## Antimony-doped crystals: calculated substitution energy and maximum gap near the Fermi level

Using the unnamed code with r2SCAN+D3(BJ), I obtained substitution energy and maximum gap near the Fermi level for 15 antimony-doped crystals. These are listed in the table.

| crystal | crystal structure | defect | substitution energy (eV) | max. gap near the Fermi level (eV) |
|---|---|---|---|---|
| ScN | P6_3/mmc | Sb-doped, cell of 32 atoms | 8.011 | 0.31 |
| Zn2PN3 | Cmc2_1 | Sb-doped, cell of 36 atoms | 6.094 | 1.79 |
| MoSeS | P-6m2 | Sb-doped, cell of 24 atoms | 4.893 | 0.36 |
| HfSe2 | CdI2 type | Sb-doped, cell of 27 atoms | 4.478 | 0.85 |
| HfS3 | P2_1/m | Sb-doped, cell of 32 atoms | 3.996 | 0.29 |
| Sc2S3 | Fddd | Sb-doped, cell of 40 atoms | 3.955 | 0.26 |
| TiSnSe2S2 | P3m1 | Sb-doped, cell of 24 atoms | 3.459 | 0.32 |
| MoS2 | R3m | Sb-doped, cell of 48 atoms | 2.550 | 0.87 |
| In2SeS | R3m | Sb-doped, cell of 32 atoms | 2.396 | 0.55 |
| CdSiP2 | I-42d | Sb-doped, cell of 32 atoms | 2.351 | 1.27 |
| BeCdSn2P4 | I-4 | Sb-doped, cell of 32 atoms | 1.620 | 1.00 |
| Ga2TeS2 | I4_1md | Sb-doped, cell of 40 atoms | 1.277 | 1.14 |
| GaInTeSe | R3m | Sb-doped, cell of 28 atoms | 1.230 | 0.67 |
| Bi2Te2S | R-3m | Sb-doped, cell of 35 atoms | 0.382 | 0.59 |
| Se | P3_121 | Sb-doped, cell of 27 atoms | 0.248 | 0.36 |

Within this set, the substitution energy does not follow the maximum gap near the Fermi level in any recognizable manner. Here every defect is neutral, and the energies count atoms as exchanged with the pure elements.